Crystals that contain scandium: elastic constant C11 and Poisson's ratio

This table gives the elastic constant C11 and Poisson's ratio of 9 crystals that contain scandium. The figures were calculated, using SevenNet-0 within SevenNet. The mean atomic mass is simply read off from the formula of each crystal, not obtained from the calculations.

```
crystal     structure  C11 (GPa)  mean atomic mass (u)  Poisson's ratio
ScTlS2       P6_3/mmc         66                    78             0.32
ScAl        CsCl type         90                    36             0.42
ScBi        rock salt        118                   127             0.36
ScCu        CsCl type        120                    54             0.40
Sc2CdO4        spinel        183                    38             0.33
Sc3Zn2AlO8       R-3m        248                    30             0.30
Sc2GaInO6       P-6m2        253                    37             0.33
Sc3AlN4        P4/mmm        399                    27             0.26
Sc3GaN4        P4/mmm        406                    33             0.27
```

As a general trend, a crystal with a higher elastic constant C11 tends to have a lower Poisson's ratio. One case running against this is ScCu, whose elastic constant C11 (120 GPa) exceeds that of ScTlS2 (66 GPa) while its Poisson's ratio (0.40) is higher than that of ScTlS2 (0.32). The Poisson's ratio ranges from 0.26 for Sc3AlN4 up to 0.42 for ScAl.